**Table of maximum zone-centre phonon frequency without LO shift and minimum optical phonon frequency for elemental crystals**

Below are the maximum zone-centre phonon frequency without LO shift and minimum optical phonon frequency of 11 elemental crystals. They were calculated, not measured. The method was LDA, and the program was SIESTA 5.4.2.

| crystal | structure | max. phonon at Γ, no LO shift (cm⁻¹) | min. optical phonon at Γ (cm⁻¹) |
|---|---|---|---|
| In | Cmcm | 123.7 | 21 |
| Co | hcp | 297.1 | 184 |
| Se | P3_221 | 199.1 | 129 |
| Te | P3_221 | 123.9 | 76 |
| Ir | Fd-3m | 336.6 | -134 |
| Nb | hcp | 248.5 | -72 |
| Hf | hcp | 116.7 | 73 |
| Sb | R-3m | 141.7 | 92 |
| Sn | P6_3/mmc | 196.6 | 28 |
| Pt | hcp | 193.3 | 20 |
| Os | hcp | 228.6 | 171 |

In this table, the minimum optical phonon frequency does not follow the maximum zone-centre phonon frequency without LO shift in any clear way. No crystal in the table exceeds the minimum optical phonon frequency of Co, which is 184 cm⁻¹. None falls below that of Ir, which is -134 cm⁻¹. The phonon table lists imaginary frequencies as negative numbers. Each such entry shows that the structure is not stable in this form.